Here we look at 16 crystals that contain potassium. Their band gap on the k-point mesh and formation energy, given in the table, come from calculations with PBE+U carried out in VASP 6.6.1. A gap below 0.1 eV counts as zero.

| crystal | structure | gap on the k-point mesh (eV) | formation energy (eV/atom) |
|---|---|---|---|
| K3GdAs2S8 | C2/c | 1.8 | -1.19 |
| K2CoNiO3 | C2/c | 1.8 | -1.29 |
| KCo4BiO7 | Cmc2_1 | 0.0 | -1.46 |
| K2MnNiO3 | P2_12_12_1 | 1.2 | -1.47 |
| K2Zn2Fe4O7 | P4_2/mnm | 1.1 | -1.55 |
| CsK2Mn2O4 | Fddd | 0.0 | -1.70 |
| KLi7Mn2O6 | C2/m | 1.2 | -1.94 |
| K3LiVO4 | C2/c | 1.8 | -1.96 |
| KTl2FeF6 | Fm-3m | 4.1 | -2.53 |
| K2FeAgF6 | I4/mmm | 2.2 | -2.58 |
| K3CoF6 | I4/mmm | 2.2 | -2.75 |
| KNaCrF6 | P6_3mc | 1.9 | -2.90 |
| K3Mn2ZnF9 | P4/mmm | 2.2 | -2.96 |
| KV3F10 | P6_3mc | 2.6 | -3.05 |
| K2SrMn2F8 | R-3m | 3.5 | -3.16 |
| K2VF5 | C2/m | 2.6 | -3.21 |

The formation energy ranges from -3.21 eV/atom for K2VF5 up to -1.19 eV/atom for K3GdAs2S8. The formation energy and the band gap on the k-point mesh tend to move in opposite directions: where the formation energy is higher, the band gap on the k-point mesh is usually smaller. K3GdAs2S8 and CsK2Mn2O4 go against this tendency. K3GdAs2S8 has the higher formation energy (-1.19 eV/atom against -1.70 eV/atom), yet its band gap on the k-point mesh is larger: 1.8 eV against 0.0 eV. Averaging the formation energy over the 8 crystals that contain fluorine gives -2.89 eV/atom, compared with -1.57 eV/atom for the rest. Although the formation energy of KTl2FeF6 (-2.53 eV/atom) is close to that of K2FeAgF6 (-2.58 eV/atom), the two crystals differ clearly in band gap on the k-point mesh, with 4.1 eV and 2.2 eV.